## Results for crystals of space group P-4m2 that contain oxygen: minimum direct gaps

Below are minimum direct gaps for 6 crystals of space group P-4m2 that contain oxygen. These are calculated values, obtained with r2SCANh in VASP. All structures had first been relaxed using PBE. The mean atomic mass needs no calculation. It is fixed by the formula.

```
crystal  mean atomic mass (u)  minimum direct gap (eV)
ZrSiO4                  30.55                      3.9
ZrGeO4                  37.98                      2.2
ZrTiO4                  33.85                      3.6
TaAlO4                  45.32                      4.2
Zr3HfO8                 48.35                      5.5
ZrHfO4                  55.62                      5.8
```

Of all crystals listed, ZrHfO4 has the largest minimum direct gap (5.8 eV) and ZrGeO4 the smallest (2.2 eV). In most cases, the crystal with the higher mean atomic mass also has the larger minimum direct gap. The tendency does not hold for ZrGeO4 and ZrSiO4. Here ZrGeO4 has the higher mean atomic mass, 37.98 u against 30.55 u, but a smaller minimum direct gap, 2.2 eV against 3.9 eV.